For 6 crystals of space group P3m1 we compute the band gaps with WC in FLEUR. The table gives the values. We take the crystal structures as relaxed with PBE and do not relax them again. We compute the mean atomic mass from the formula rather than from the simulations.

```
crystal,band gap (eV),mean atomic mass (u)
GaInBN3,0.72,39.56
CoPdPt,0.00,120.14
CdHg2Se3,0.00,125.08
ScAl2InN4,1.56,33.72
CuAgSnBi,0.00,124.78
Al2GaAs3,0.83,58.08
```

The table shows a tendency for the mean atomic mass to decrease as the band gap increases. A case that does not fit is the comparison of Al2GaAs3 (band gap 0.83 eV, mean atomic mass 58.08 u) with GaInBN3 (band gap 0.72 eV, mean atomic mass 39.56 u), where the larger band gap is accompanied by a higher mean atomic mass. These results say nothing about whether all the crystals can be made. Some of them have never left the page.